Table of substitution energy and change in volume per atom for phosphorus-doped crystals that contain carbon

The substitution energy and change in volume per atom in this table belong to 13 phosphorus-doped crystals that contain carbon and result from calculations with SevenNet-l3i5 in SevenNet.

```
crystal	crystal structure	defect	substitution energy (eV)	change in volume (%)
Si4GeSnC4	Cm	P-doped, cell of 30 atoms	1.00	-0.50
Si7C	R3	P-doped, cell of 32 atoms	-0.24	-0.42
TaNb2CN2	C2	P-doped, +2.4% biaxial strain in the (100) plane, cell of 24 atoms	0.48	1.90
Hf2InC	P6_3/mmc	P-doped, cell of 32 atoms	-0.05	2.17
Ta3Nb3B4C2	P-3m1	P-doped, cell of 36 atoms	-0.13	2.35
SiC	P6_3mc	P-doped, cell of 48 atoms	1.37	2.45
Ta3CN2	Cm	P-doped, cell of 36 atoms	2.69	2.55
HfTa3C4	Pm-3m	P-doped, cell of 32 atoms	1.02	2.57
TaNbC2	P-6m2	P-doped, cell of 32 atoms	0.59	2.87
Ti2Nb2CN3	I4/mmm	P-doped, cell of 32 atoms	2.03	2.93
HfTiCN	R3m	P-doped, cell of 28 atoms	0.69	3.11
NaCNO	R3m	P-doped, cell of 32 atoms	2.21	4.05
Sr2Sc2As2C	P-6m2	P-doped, cell of 28 atoms	-2.78	5.23
```

If you sort by change in volume per atom, the substitution energies come out with no clear pattern. Of all entries, P-doped Ta3CN2 shows the highest substitution energy (2.69 eV) and P-doped Sr2Sc2As2C the lowest (−2.78 eV). Averaged over the 5 crystals that contain nitrogen, the substitution energy comes to 1.62 eV. The other crystals give a mean of 0.10 eV. All defects are neutral, and their energies refer to atoms exchanged with the pure elements.